**The gap between filled and empty levels and maximum atomic spin moment of point defects in crystals that contain oxygen**

Each of the 7 point defects in crystals that contain oxygen in the table has its gap between filled and empty levels and maximum atomic spin moment from a calculation with PBE, run in CP2K 2026.2.

```json
[
  {"crystal": "Bi2SeO2", "crystal structure": "I4/mmm", "defect": "Ge-doped, cell of 25 atoms", "gap between filled and empty levels (eV)": 0.0, "max. spin moment of an atom (μB)": 0.36},
  {"crystal": "SrZrO3", "crystal structure": "cubic perovskite", "defect": "8.33% N", "gap between filled and empty levels (eV)": 0.0, "max. spin moment of an atom (μB)": 0.65},
  {"crystal": "MgZnO2", "crystal structure": "Pm", "defect": "Li-doped, cell of 24 atoms", "gap between filled and empty levels (eV)": 0.0, "max. spin moment of an atom (μB)": 0.17},
  {"crystal": "SiO2", "crystal structure": "C2", "defect": "6.25% N", "gap between filled and empty levels (eV)": 1.1, "max. spin moment of an atom (μB)": 0.91},
  {"crystal": "Al2GaInO6", "crystal structure": "R3", "defect": "Zn-doped, cell of 40 atoms", "gap between filled and empty levels (eV)": 0.0, "max. spin moment of an atom (μB)": 0.11},
  {"crystal": "Si3SnO8", "crystal structure": "C2/m", "defect": "4.17% N", "gap between filled and empty levels (eV)": 1.5, "max. spin moment of an atom (μB)": 0.95},
  {"crystal": "ZrTiPb2O6", "crystal structure": "Pmm2", "defect": "In-doped, cell of 30 atoms", "gap between filled and empty levels (eV)": 0.2, "max. spin moment of an atom (μB)": 0.71}
]
```

Si3SnO8 with 4.17% N has the largest maximum atomic spin moment in the table, 0.95 μB, and Zn-doped Al2GaInO6 has the smallest, at 0.11 μB. There is a tendency for the gap between filled and empty levels to be larger in crystals whose maximum atomic spin moment is larger.